### Table of calculated refractive index, effective hole mass, mean nearest-neighbour distance and bulk modulus: crystals of space group R-3m

This table gives calculated values, not measured ones: the refractive index, effective hole mass, mean nearest-neighbour distance and bulk modulus of 10 crystals of space group R-3m, obtained with PBEsol in VASP.

```
crystal	long-wavelength refractive index	hole mass (mₑ)	mean nearest-neighbour distance (Å)	bulk modulus (GPa)
LaTlSe2	2.854	0.314	3.07	40.5
CsLuS2	2.328	0.480	2.87	47.6
SrMgSe2	2.480	0.340	2.86	54.0
Mg2TeSe	2.818	0.298	2.81	56.9
KLuS2	2.271	0.475	2.80	49.1
ScAuS2	2.911	0.382	2.34	70.1
YOF	1.865	2.622	2.30	144.2
NaSbN2	2.441	1.733	2.25	109.6
YAlN2	2.865	0.443	2.20	198.4
ScAgO2	2.466	0.627	2.06	137.1
```

Of all entries, YAlN2 reaches the highest bulk modulus (198.4 GPa), while LaTlSe2 shows the lowest (40.5 GPa). Where the mean nearest-neighbour distance is larger, the bulk modulus is mostly lower. Counter to this tendency, the bulk modulus of SrMgSe2 (54.0 GPa) is higher than that of KLuS2 (49.1 GPa), even though the mean nearest-neighbour distance of SrMgSe2 is larger (2.86 Å vs 2.80 Å). Averaged over the 3 crystals that contain selenium, the bulk modulus is 50.5 GPa, compared with 108.0 GPa for the rest.